### Results for nickel-doped crystals: change in volume per atom, substitution energy and distance to the site's neighbours

We calculate change in volume per atom, substitution energy and distance to the site's neighbours for 9 nickel-doped crystals with r2SCAN+rVV10, running the unnamed code, and list the results below.

```
crystal     crystal structure                      defect  change in volume (%)  substitution energy (eV)  mean distance to neighbours (Å)
Al3Cu2                  P-3m1  Ni-doped, cell of 30 atoms                  -0.6                      -1.4                            2.566
Nb3Pt                   Pm-3n  Ni-doped, cell of 32 atoms                  -0.7                       1.5                            2.835
Ru                        fcc  Ni-doped, cell of 27 atoms                  -0.7                       0.2                            2.668
Rh                        fcc  Ni-doped, cell of 27 atoms                  -0.7                       0.4                            2.661
CaRh2             cubic Laves  Ni-doped, cell of 24 atoms                  -0.9                       0.2                            2.588
GaCuHg2Se4                I-4  Ni-doped, cell of 40 atoms                  -0.9                       1.6                            2.334
CuPt7                   Fm-3m  Ni-doped, cell of 32 atoms                  -1.0                      -0.1                            2.702
Cr3Rh                   Pm-3n  Ni-doped, cell of 32 atoms                  -1.0                       0.0                            2.483
ThAl2             cubic Laves  Ni-doped, cell of 24 atoms                  -1.8                       0.1                            2.721
```

We find no clear link between the distance to the site's neighbours and the change in volume per atom for these crystals. A close match in distance to the site's neighbours (2.702 Å for Ni-doped CuPt7, 2.721 Å for Ni-doped ThAl2) goes with a clear difference in change in volume per atom (-1.0 % against -1.8 %).

All defects here are neutral. Their energies assume that atoms are exchanged with the pure elements.